**Densities of states near the Fermi level of crystals of space group P-6m2 from calculation**

For 10 crystals of space group P-6m2, the densities of states near the Fermi level listed here were calculated with PBE, using FLEUR. The crystal structures had been relaxed with PBEsol before these calculations. The mean atomic mass in the table is not a result of the calculations but follows from the formula.

\begin{tabular}{lrr}
\hline
crystal & mean atomic mass (u) & DOS within 0.2 eV of the Fermi level (states/eV per atom) \\
\hline
ZrHf3N4 & 85.3 & 0.259 \\
Ag3Ir & 129.0 & 0.674 \\
AlCo3 & 50.9 & 0.747 \\
Zr3MoN4 & 53.2 & 0.551 \\
Sc2AlBi3 & 124.0 & 0.357 \\
HfRuN2 & 76.9 & 0.663 \\
Y2TlP3 & 79.2 & 0.279 \\
Ir4SiGe & 144.9 & 0.489 \\
TaNb2CN2 & 67.8 & 0.397 \\
TiAl2Cu & 41.3 & 0.449 \\
\hline
\end{tabular}

No clear connection between the density of states near the Fermi level and the mean atomic mass appears in these data.